**The volume per atom and lattice parameter c of crystals of space group P-3m1 that contain copper**

Calculated with HSE06 in the unnamed code, the volume per atom and lattice parameter c of 8 crystals of space group P-3m1 that contain copper are set out below.

```
crystal	volume per atom (Å³)	c (Å)
CaCu2Te2	24.27	7.268
Cu2Sn3	21.35	6.315
CaCu2Se2	19.93	6.797
In3Cu2	19.69	5.505
CaCu2S2	17.47	6.519
Sc3CoCu2	16.49	5.638
Ga3Cu2	15.43	5.041
Al3Cu2	14.79	5.025
```

Where the volume per atom is larger, the lattice parameter c is generally larger too. Compare Cu2Sn3 with CaCu2Se2: the volume per atom is 21.35 Å³ for Cu2Sn3 and 19.93 Å³ for CaCu2Se2, so larger for Cu2Sn3, whereas the lattice parameter c of Cu2Sn3, 6.315 Å, is smaller than that of CaCu2Se2, 6.797 Å.